# Formation energy and net spin moment per atom for crystals of four elements

The formation energy and net spin moment per atom below were calculated for 13 crystals of four elements with LDA, using VASP 6.6.1.

```
crystal      structure  formation energy (eV/atom)  net moment per atom (μB)
MnFe2Ni8Pt        Pmmm                     -0.0604                      1.13
MnFeNiPt          Pmmm                     -0.0927                      0.00
CoNiPt2Si2        R-3m                     -0.2442                      0.29
FeNiPt2Si2        R-3m                     -0.2555                      0.51
VWTe2Se2          P3m1                     -0.4148                      0.11
Eu4InAg3As4      P-6m2                     -0.7592                      2.29
TiVPb2S6          Pmm2                     -0.8045                      0.09
MnCd2NiO4         P3m1                     -1.0139                      0.79
GdScAlN3          Imm2                     -1.7244                      1.17
CsLuFeO3          Imm2                     -1.9690                      0.43
CsKRuF6          F-43m                     -2.4922                      0.22
TaNbV2O8            Pm                     -2.9163                      0.27
La2ScRuO6        Fm-3m                     -3.1366                      0.03
```

The formation energy does not follow the net spin moment per atom in any clear way. The net spin moment per atom is largest for Eu4InAg3As4, at 2.29 μB, and smallest for MnFeNiPt, at 0.00 μB.

Such calculations say nothing about whether every one of these crystals can be made, and some have been described only on paper.